The following table contains calculated surface energy and minimum direct gap for 13 films that contain arsenic. The calculations used PBEsol as implemented in SIESTA.

<table>
<tr><th>crystal</th><th>crystal structure</th><th>film</th><th>surface energy (J/m²)</th><th>minimum direct gap (eV)</th></tr>
<tr><td>CoAs2(010)</td><td>P2_1/c</td><td>5.8 Å</td><td>1.49</td><td>0.32</td></tr>
<tr><td>In5As3N2(11-20)</td><td>R3m</td><td>5.9 Å</td><td>0.51</td><td>0.52</td></tr>
<tr><td>InBAsP(100)</td><td>Pmn2_1</td><td>5.5 Å</td><td>0.79</td><td>0.54</td></tr>
<tr><td>GaInBiAs(11-20)</td><td>P3m1</td><td>8.7 Å</td><td>0.39</td><td>0.73</td></tr>
<tr><td>BaZn2As2(101)</td><td>I4/mmm</td><td>3.9 Å</td><td>0.78</td><td>0.78</td></tr>
<tr><td>InAs(10-10)</td><td>wurtzite</td><td>7.5 Å</td><td>0.49</td><td>0.96</td></tr>
<tr><td>Ga3As2P(010)</td><td>Imm2</td><td>17.8 Å</td><td>0.72</td><td>1.30</td></tr>
<tr><td>Al2GaAs2P(11-20)</td><td>P3m1</td><td>7.9 Å</td><td>0.84</td><td>1.36</td></tr>
<tr><td>AlB4As5(11-20)</td><td>R3m</td><td>3.5 Å</td><td>0.88</td><td>1.55</td></tr>
<tr><td>Ga2InSbAs2(11-20)</td><td>P3m1</td><td>4.3 Å</td><td>0.42</td><td>1.61</td></tr>
<tr><td>Al2BiAs(11-20)</td><td>R3m</td><td>4.2 Å</td><td>0.48</td><td>1.72</td></tr>
<tr><td>CaZn2SbAs(11-20)</td><td>P3m1</td><td>4.3 Å</td><td>0.64</td><td>1.78</td></tr>
<tr><td>AlGa2AsP2(100)</td><td>I-4m2</td><td>3.9 Å</td><td>0.73</td><td>1.89</td></tr>
</table>

The highest and lowest values of the surface energy are those of CoAs2(010) (1.49 J/m²) and GaInBiAs(11-20) (0.39 J/m²). For these crystals, the minimum direct gap and the surface energy appear unrelated. Averaged over the 5 crystals that contain indium, the surface energy is 0.52 J/m². Over the other crystals it is 0.82 J/m².